For 14 crystals of space group I-42m that contain sulfur, the table gives the lattice parameter a and density as calculated with PET-MAD-S 1.6 in UPET. The mean atomic mass is not a result of the calculations but follows from the formula.

| crystal | mean atomic mass (u) | a (Å) | density (g/cm³) |
|---|---|---|---|
| Na2SrSnS4 | 47.6 | 7.304 | 3.11 |
| KAg2PS4 | 51.8 | 6.611 | 3.79 |
| MgCu2SnS4 | 49.8 | 5.524 | 4.00 |
| Mg2GaAuS4 | 55.4 | 5.704 | 4.20 |
| Zn2InCuS4 | 54.7 | 5.451 | 4.45 |
| Cu3AsS4 | 49.2 | 5.273 | 4.50 |
| GaCd2CuS4 | 60.8 | 5.568 | 4.63 |
| TiAg4S4 | 67.5 | 6.013 | 5.08 |
| ZrHf2SnS8 | 68.6 | 6.186 | 5.46 |
| ZnAu2SiS4 | 77.0 | 5.235 | 6.29 |
| ZnAu2GeS4 | 82.5 | 5.316 | 6.53 |
| ZnAu2SnS4 | 88.3 | 5.459 | 6.53 |
| HfZnAu2S4 | 95.8 | 5.636 | 7.17 |
| Hg4TeS3 | 128.3 | 6.098 | 7.54 |

The density of Hg4TeS3, 7.54 g/cm³, is the highest in the table, and that of Na2SrSnS4, 3.11 g/cm³, is the lowest. A higher mean atomic mass mostly goes with a higher density. An exception is KAg2PS4: its mean atomic mass is higher than that of Cu3AsS4 (51.8 u against 49.2 u), yet its density is lower (3.79 g/cm³ against 4.50 g/cm³). With a volume per atom of 22.7 Å³ against 18.2 Å³, the atoms of KAg2PS4 occupy more room than those of Cu3AsS4, and this more than offsets their greater mass, making KAg2PS4 the less dense crystal. A mean density of 6.19 g/cm³ holds for the 5 crystals that contain zinc, and one of 4.70 g/cm³ for the others.